Computed formation energy, minimum optical phonon frequency and elastic constant C33 across crystals of space group P-42_1m that contain oxygen

The table lists the formation energy, minimum optical phonon frequency and elastic constant C33 of 6 crystals of space group P-42_1m that contain oxygen, calculated with PBE in VASP 6.6.1.

\begin{tabular}{lrrr}
\hline
crystal & formation energy (eV/atom) & min. optical phonon at Γ (cm⁻¹) & C33 (GPa) \\
\hline
ZrSiO4 & -2.856 & 36.08 & 522.1 \\
TiRuO4 & -1.995 & 107.77 & 313.6 \\
SiGeO4 & -2.094 & 189.74 & 591.2 \\
SnSiO4 & -2.018 & 152.49 & 521.8 \\
HgWTeO6 & -1.344 & 34.94 & 39.8 \\
HfGeO4 & -2.503 & 94.86 & 448.1 \\
\hline
\end{tabular}

In most cases, the crystals with the higher formation energy have the lower elastic constant C33. SiGeO4 and ZrSiO4 run against this tendency. SiGeO4 has the higher formation energy of the two (-2.094 eV/atom against -2.856 eV/atom), yet its elastic constant C33 is higher (591.2 GPa against 522.1 GPa). The highest elastic constant C33 in the table belongs to SiGeO4, at 591.2 GPa, and the lowest elastic constant C33 to HgWTeO6, at 39.8 GPa. The 3 crystals that contain silicon have a mean elastic constant C33 of 545.0 GPa, compared with 267.2 GPa for the others.